**Computed density and Fermi velocity for crystals of three elements**

We calculated the density and Fermi velocity of 13 crystals of three elements using r2SCAN as implemented in the unnamed plane-wave code. The table below collects the values.

```json
[
  {"crystal": "TiAlN2", "structure": "P4/mmm", "density (g/cm³)": 4.74, "mean Fermi velocity (×10⁵ m/s)": 6.681},
  {"crystal": "MgTaPt2", "structure": "P4/mmm", "density (g/cm³)": 15.62, "mean Fermi velocity (×10⁵ m/s)": 6.678},
  {"crystal": "CuPbSe2", "structure": "P4/mmm", "density (g/cm³)": 7.67, "mean Fermi velocity (×10⁵ m/s)": 5.227},
  {"crystal": "ZrTaN2", "structure": "P-3m1", "density (g/cm³)": 10.75, "mean Fermi velocity (×10⁵ m/s)": 5.107},
  {"crystal": "HfAlCu2", "structure": "P4mm", "density (g/cm³)": 9.34, "mean Fermi velocity (×10⁵ m/s)": 4.925},
  {"crystal": "AlCuRh2", "structure": "Pmm2", "density (g/cm³)": 9.30, "mean Fermi velocity (×10⁵ m/s)": 4.798},
  {"crystal": "ZrHfC", "structure": "R3m", "density (g/cm³)": 9.27, "mean Fermi velocity (×10⁵ m/s)": 3.845},
  {"crystal": "FeCoPt2", "structure": "F-43m", "density (g/cm³)": 14.97, "mean Fermi velocity (×10⁵ m/s)": 3.766},
  {"crystal": "CuAuO2", "structure": "R-3m", "density (g/cm³)": 8.56, "mean Fermi velocity (×10⁵ m/s)": 3.457},
  {"crystal": "NaSbTe2", "structure": "P4/mmm", "density (g/cm³)": 5.51, "mean Fermi velocity (×10⁵ m/s)": 3.371},
  {"crystal": "Au2PtIr", "structure": "P-6m2", "density (g/cm³)": 20.10, "mean Fermi velocity (×10⁵ m/s)": 3.349},
  {"crystal": "SrMgSi", "structure": "P-6m2", "density (g/cm³)": 2.77, "mean Fermi velocity (×10⁵ m/s)": 2.803},
  {"crystal": "Ti2CuAg", "structure": "P3m1", "density (g/cm³)": 6.91, "mean Fermi velocity (×10⁵ m/s)": 1.977}
]
```

Among these crystals, Au2PtIr had the highest density, at 20.10 g/cm³, and SrMgSi the lowest, at 2.77 g/cm³. Across these crystals, the density and the Fermi velocity appeared to vary independently. Among the 3 crystals that contain platinum, the density averaged 16.90 g/cm³, against 7.48 g/cm³ among the rest.